### Rhodium-doped crystals, calculated maximum gap near the Fermi level, change in volume per atom, substitution energy and distance to the site's neighbours

This table gives 6 rhodium-doped crystals with their maximum gap near the Fermi level, change in volume per atom, substitution energy and distance to the site's neighbours, calculated in the unnamed code with r2SCAN+rVV10.

| crystal | crystal structure | defect | max. gap near the Fermi level (eV) | change in volume (%) | substitution energy (eV) | mean distance to neighbours (Å) |
|---|---|---|---|---|---|---|
| GaN | wurtzite | Rh-doped, cell of 36 atoms | 0.555 | 1.1 | 5.0 | 2.0584 |
| LiLa2FeO6 | R-3 | Rh-doped, cell of 40 atoms | 0.352 | 1.8 | 2.7 | 1.9343 |
| ZnTe | zinc blende | Rh-doped, cell of 32 atoms | 0.745 | -0.1 | 2.0 | 2.6281 |
| La2MgCoO6 | R-3 | Rh-doped, cell of 40 atoms | 0.889 | 1.6 | 1.1 | 1.9582 |
| SnS2 | P6_3mc | Rh-doped, cell of 24 atoms | 1.071 | -4.6 | 0.6 | 2.3893 |
| RuP2 | Pnnm | Rh-doped, cell of 24 atoms | 0.301 | 0.2 | 0.3 | 2.3785 |

Of all entries, Rh-doped ZnTe has the largest distance to the site's neighbours, 2.6281 Å, and Rh-doped LiLa2FeO6 the smallest distance to the site's neighbours, 1.9343 Å. Crystals with a larger distance to the site's neighbours mostly have a smaller change in volume per atom, with some exceptions. One exception: the distance to the site's neighbours of Rh-doped ZnTe is larger than that of Rh-doped SnS2, 2.6281 Å against 2.3893 Å, yet its change in volume per atom, -0.1 %, is larger than -4.6 %.

Each defect is neutral, and its energy is for atoms exchanged with the pure elements.